### Crystals of three elements: transverse speed of sound and elastic constant C11

For 10 crystals of three elements, I calculated transverse speed of sound and elastic constant C11 with SevenNet-l3i5 in SevenNet, and the table collects them.

```
crystal   structure  transverse speed of sound (km/s)  C11 (GPa)
HfTi2C3      I4/mmm                             4.705        462
ZrCrN2       P4/mmm                             3.654        344
ZnAlW2       P4/mmm                             1.843        325
Lu2Mn2O7      Fd-3m                             3.534        323
CrAlFe2     Heusler                             2.917        248
ZnSnO3          R32                             2.740        242
HfZnF6        Fm-3m                             2.590        171
In2TlP3        P3m1                             2.417         99
VCd2Ge       P4/mmm                             1.131         88
LiInTe2        R-3m                             1.508         52
```

Of all entries, HfTi2C3 shows the highest elastic constant C11, 462 GPa, and LiInTe2 the lowest, 52 GPa. Crystals with a higher transverse speed of sound mostly have a higher elastic constant C11 as well, though not in every case. Against the tendency, ZnSnO3 and ZnAlW2 stand the other way round in elastic constant C11: ZnSnO3 has the higher transverse speed of sound (2.740 km/s vs. 1.843 km/s), but an elastic constant C11 of 242 GPa, which is lower than 325 GPa.